Below are the band gap, surface energy and work function of 10 films that contain indium. All values come from calculations with PBEsol in VASP.

| crystal | crystal structure | film | band gap (eV) | surface energy (J/m²) | work function (eV) |
|---|---|---|---|---|---|
| InSb2P3(11-20) | P-6m2 | 4.6 Å | 0.0 | 0.4 | 4.66 |
| LiInSn(110) | half-Heusler | 9.4 Å | 0.0 | 0.5 | 3.74 |
| InPbTe2(110) | P4/mmm | 9.5 Å | 0.0 | 0.2 | 4.37 |
| In2Cu(010) | C2/m | 8.6 Å | 0.0 | 0.6 | 4.08 |
| MgIn2(010) | C2/m | 6.5 Å | 0.0 | 0.7 | 4.03 |
| In2BiTe3(10-10) | P-3m1 | 15.3 Å | 0.0 | 0.3 | 4.22 |
| InPb4Te5(100) | I4/mmm | 4.5 Å | 0.0 | 0.3 | 4.09 |
| InHg2(100) | I4/mmm | 3.7 Å | 0.0 | 0.5 | 4.00 |
| In4Ni(110) | Ccce | 8.2 Å | 0.0 | 0.7 | 4.05 |
| Y2Sc2InN5(100) | C2/m | 9.5 Å | 0.0 | 3.1 | 3.44 |

The surface energy mostly runs against the work function: crystals with a larger work function generally show a lower surface energy. An exception can be seen in In4Ni(110) and LiInSn(110). With a work function of 4.05 eV against 3.74 eV, In4Ni(110) has the larger work function, and still its surface energy is higher: 0.7 J/m² against 0.5 J/m² for LiInSn(110).